The table gives band gaps of 6 crystals that contain titanium. These are calculated values, obtained with evGW0@PBEsol in VASP. Before these calculations, the structures were relaxed with HSE06. Note on the mass column: it is taken from the formula and was not calculated.

\begin{tabular}{lrrr}
\hline
crystal & structure & band gap (eV) & mean atomic mass (u) \\
\hline
Li8TiSnO8 & Amm2 & 6.14 & 19.4 \\
La2MgTiO6 & R-3 & 6.10 & 44.6 \\
Sr2HfTiO6 & I4/m & 5.08 & 49.8 \\
Ba2HfTiO6 & P4mm & 4.77 & 59.7 \\
Ba2TiSnO6 & P4mm & 4.76 & 53.7 \\
Ba2ZrTiO6 & P4mm & 4.60 & 51.0 \\
\hline
\end{tabular}

The band gap of Li8TiSnO8 is the largest in the set (6.14 eV). The band gap of Ba2ZrTiO6 is the smallest (4.60 eV). The trend is negative. Crystals whose band gap is larger usually show a lower mean atomic mass. The trend fails for Ba2HfTiO6 and Ba2ZrTiO6. Of the two, Ba2HfTiO6 has the larger band gap, at 4.77 eV against 4.60 eV. Yet its mean atomic mass of 59.7 u is higher than the 51.0 u of Ba2ZrTiO6.